Calculated values of electron affinity and band gap are given below for 15 films that contain chlorine. All calculations used PBEsol and were run in the unnamed code.

```
crystal	crystal structure	film	electron affinity (eV)	band gap (eV)
Zn6As3BrCl2(10-10)	P31m	12.3 Å	4.24	0.64
CuCl(110)	zinc blende	9.4 Å	4.11	1.14
Sr10N5Cl2F3(001)	–	13 Å, Cl at the surface	1.99	1.21
Na3LiAgBr2Cl3(100)	Imm2	6.0 Å	3.57	1.36
SrBiClO2(100)	Cmcm	11.4 Å	4.35	1.56
LiCuBrCl(11-20)	P3m1	9.7 Å	3.09	2.11
Cs2TeCl6(111)	Fm-3m	6.0 Å	3.34	2.73
CdHClO(11-20)	P6_3mc	7.3 Å	4.18	3.01
GaCl2(001)	Pnna	9.5 Å	3.25	3.70
K2Na3Cl5(100)	I4/mmm	6.3 Å	1.76	4.09
CsCl(110)	CsCl type	8.6 Å	1.04	4.39
KNa2Cl3(010)	Immm	14.8 Å	1.51	4.93
KClO3(11-20)	R3m	14.3 Å	1.25	5.16
BaCl2(10-10)	P-62m	6.9 Å	2.30	5.23
LiCl(110)	rock salt	3.6 Å	1.74	5.26
```

There is a general tendency for the electron affinity to be smaller where the band gap is larger. CdHClO(11-20) and Sr10N5Cl2F3(001) are an exception: the band gap of CdHClO(11-20) is larger (3.01 eV against 1.21 eV), but its electron affinity of 4.18 eV is larger than that of Sr10N5Cl2F3(001) (1.99 eV). The largest electron affinity belongs to SrBiClO2(100) (4.35 eV) and the smallest to CsCl(110) (1.04 eV).